Films that contain silicon: band gap, electron affinity and ionisation energy

This table lists band gap, electron affinity and ionisation energy for 14 films that contain silicon, all calculated with PBEsol in GPAW.

| crystal | crystal structure | film | band gap (eV) | electron affinity (eV) | ionisation energy (eV) |
|---|---|---|---|---|---|
| SiGeO4(001) | C2 | 6.3 Å | 2.88 | 5.2 | 8.1 |
| HfSiO4(10-10) | P6_3mc | 5.1 Å | 4.56 | 3.1 | 7.7 |
| ZnSiO3(100) | C2/m | 5.9 Å | 2.56 | 4.3 | 6.9 |
| Si2N2O(010) | Cmc2_1 | 5.5 Å | 2.65 | 3.7 | 6.4 |
| Si3F(0001) | – | 10 Å, H-capped, F at the surface | 0.56 | 5.8 | 6.4 |
| Si2Sn(11-20) | P3m1 | 4.1 Å, H-capped | 1.96 | 3.0 | 5.0 |
| MgSiN2(11-20) | P3m1 | 6.2 Å | 1.90 | 3.1 | 5.0 |
| SiGe2(101) | I4_1/amd | 3.9 Å, H-capped | 1.90 | 3.0 | 4.9 |
| Si5Sn(11-20) | P3m1 | 6.0 Å, H-capped | 1.38 | 3.4 | 4.8 |
| SiSn(100) | Pmm2 | 6.3 Å, H-capped | 1.32 | 3.3 | 4.7 |
| SiGe(100) | Ama2 | 7.8 Å, H-capped | 1.07 | 3.5 | 4.6 |
| BaTlSiH(11-20) | P3m1 | 4.5 Å | 0.22 | 3.3 | 3.6 |
| CaMgSi(010) | Pnma | 8.8 Å | 0.30 | 3.0 | 3.3 |
| Sr2Ca2SiGe(100) | Pmn2_1 | 9.8 Å | 0.23 | 2.7 | 2.9 |

The largest band gap in the table belongs to HfSiO4(10-10), at 4.56 eV, and the smallest to BaTlSiH(11-20), at 0.22 eV. There's a general trend here: the higher the ionisation energy, the larger the band gap, more or less. It doesn't hold for Si3F(0001) compared with SiGe2(101). Its ionisation energy is higher (6.4 eV against 4.9 eV), yet its band gap, at 0.56 eV, is smaller than that of SiGe2(101), at 1.90 eV.